## Results for point defects in crystals that contain tellurium: defect formation energy and maximum shift of a host atom

This table collects the defect formation energy and maximum shift of a host atom of 10 point defects in crystals that contain tellurium. Each value was calculated in the unnamed plane-wave code with r2SCAN.

| crystal | crystal structure | defect | defect formation energy (eV) | max. shift of a host atom (Å) |
|---|---|---|---|---|
| In2CuAgTe2Se2 | C2 | Se interstitial, cell of 33 atoms | 1.156 | 1.3 |
| SnSb2Te2S2 | R-3m | Te vacancy, cell of 27 atoms | -0.279 | 0.7 |
| ZrGeTe4 | Cmc2_1 | Zr vacancy, cell of 35 atoms | 5.358 | 0.3 |
| Zn2Hg3Te4Se | R3m | Zn vacancy (next to 4 Te), cell of 29 atoms | 2.086 | 0.3 |
| HgZnTe2 | P6_3mc | Zn-on-Hg antisite, cell of 32 atoms | -0.771 | 0.2 |
| Ag2Te | P2_1/c | Ag vacancy (8-fold site), cell of 23 atoms | 0.276 | 0.2 |
| Sn3Te2S | P-3m1 | Te-on-S antisite, cell of 24 atoms | 0.426 | 0.1 |
| In8TeSeS6 | Cm | Se-on-S antisite (site 4 of 4), cell of 32 atoms | 0.173 | 0.1 |
| LaSbTe | P4/nmm | La vacancy, cell of 23 atoms | 6.838 | 0.1 |
| SnPbTeS | R3m | S vacancy, cell of 27 atoms | 2.315 | 0.1 |

Among these crystals, the La vacancy in LaSbTe has the highest defect formation energy, at 6.838 eV, and the Zn-on-Hg antisite in HgZnTe2 the lowest, at -0.771 eV. The values in the table reveal no clear connection between defect formation energy and maximum shift of a host atom. The defect energies are for neutral defects, with atoms exchanged against the pure elements.